Here you find 11 films that contain manganese. For each of them, the surface energy and net spin moment per atom were calculated with PBEsol in GPAW 26.7.0, and the table shows the results.

```
crystal         crystal structure    film  surface energy (J/m²)  net moment per atom (μB)
MnTe(11-20)             NiAs type   4.1 Å                  0.404                     2.112
MnSb(11-20)             NiAs type   4.0 Å                  0.931                     1.422
Na2MnCl4(010)                Pbam   5.9 Å                  0.262                     0.714
MnPd(110)               CsCl type   8.7 Å                  1.582                     2.233
MnW(010)                     Cmm2   8.5 Å                  3.146                     0.679
MnNi(110)               CsCl type   4.1 Å                  2.043                     2.228
Mn2SeS(11-20)                P3m1   6.0 Å                  0.433                     2.165
NaMnH4(010)                  Cmmm  13.5 Å                  0.104                     0.475
MnInCu4(10-10)             P6_3mc   4.2 Å                  1.551                     0.683
MnS2(001)                    Pa-3   5.4 Å                  1.031                     1.000
MnWO4(001)                   P2/c   7.5 Å                  1.179                     0.833
```

The highest surface energy in the table belongs to MnW(010) and the lowest surface energy to NaMnH4(010). For these crystals, knowing the surface energy tells you little about the net spin moment per atom. MnPd(110) and MnInCu4(10-10) have nearly the same surface energy (1.582 J/m² and 1.551 J/m²), but their net spin moment per atom differs clearly: 2.233 μB against 0.683 μB.